Films with (10-10) faces: surface energy and density of states near the Fermi level

The table lists surface energy and density of states near the Fermi level for 9 films with (10-10) faces. All values were calculated with PBE in GPAW.

```
crystal         crystal structure    film  surface energy (J/m²)  DOS within 0.2 eV of the Fermi level (states/eV per atom)
GePb2C(10-10)              P6_3mc  10.7 Å                    0.3                                                      0.406
SrMg2(10-10)             P6_3/mmc  11.2 Å                    0.6                                                      0.890
ZnPtSn2(10-10)              P-3m1   3.8 Å                    0.6                                                      0.658
ZnCo(10-10)             NiAs type   9.0 Å                    1.1                                                      0.888
VP(10-10)               NiAs type   5.4 Å                    1.6                                                      0.996
Hf(10-10)                     hcp  13.9 Å                    1.9                                                      1.190
VMoN2(10-10)                P-3m1   7.3 Å                    2.1                                                      0.660
ZrAlNi(10-10)               P-62m   6.0 Å                    2.1                                                      0.942
Ir(10-10)                     hcp  14.3 Å                    2.3                                                      1.387
```

Sort the crystals by density of states near the Fermi level. The surface energy then mostly rises along the list. So a higher density of states near the Fermi level tends to go with a higher surface energy. VP(10-10) and VMoN2(10-10) are one exception. The density of states near the Fermi level of VP(10-10) is higher (0.996 states/eV per atom against 0.660 states/eV per atom). But its surface energy is lower (1.6 J/m² against 2.1 J/m²). ZnPtSn2(10-10) and VMoN2(10-10) have nearly the same density of states near the Fermi level: 0.658 states/eV per atom and 0.660 states/eV per atom. Their surface energy differs clearly: 0.6 J/m² against 2.1 J/m².